## Worked example: Young's modulus, Poisson's ratio and minimum direct gap of crystals that contain lead

We start from a table of 10 crystals that contain lead. The columns give the Young's modulus, Poisson's ratio and minimum direct gap, which were obtained from r2SCAN+rVV10 calculations run in VASP. The mean atomic mass listed here follows from the formula and does not depend on the calculations.

```
crystal    structure  mean atomic mass (u)  Young's modulus (GPa)  Poisson's ratio  minimum direct gap (eV)
PbI2            P3m1                 153.7                  17.42            0.291                      2.6
SnPbBr4         R-3m                 107.6                  18.05            0.319                      2.5
SnPbI4          R-3m                 138.9                  18.20            0.287                      2.2
PbBr2           P3m1                 122.3                  18.47            0.311                      2.9
PbS2          P6_3mc                  90.4                  44.73            0.283                      0.5
PbO           P4/nmm                 111.6                  53.31            0.282                      2.6
SnPbO2        P4/nmm                  89.5                  53.45            0.273                      1.9
SnPb3O6           R3                  83.6                  67.77            0.288                      2.5
Pb3Te2Se       P-3m1                 159.3                  70.16            0.254                      0.9
SrTi2PbO6      Fm-3m                  48.7                 286.17            0.255                      2.4
```

In most rows, the Young's modulus is lower when the Poisson's ratio is higher. This is a tendency rather than a strict rule. Compare SnPb3O6 and PbS2. SnPb3O6 has the higher Poisson's ratio, 0.288 against 0.283. But its Young's modulus, 67.77 GPa, is higher than the 44.73 GPa of PbS2.

The Poisson's ratio alone does not settle the Young's modulus. For Pb3Te2Se and SrTi2PbO6, the Poisson's ratio is 0.254 and 0.255, nearly equal, but the Young's modulus is 70.16 GPa and 286.17 GPa. The highest Young's modulus in the table belongs to SrTi2PbO6 (286.17 GPa). The lowest belongs to PbI2 (17.42 GPa). Splitting the table helps here. The 4 crystals that contain oxygen average 115.18 GPa in Young's modulus, while the rest average 31.17 GPa.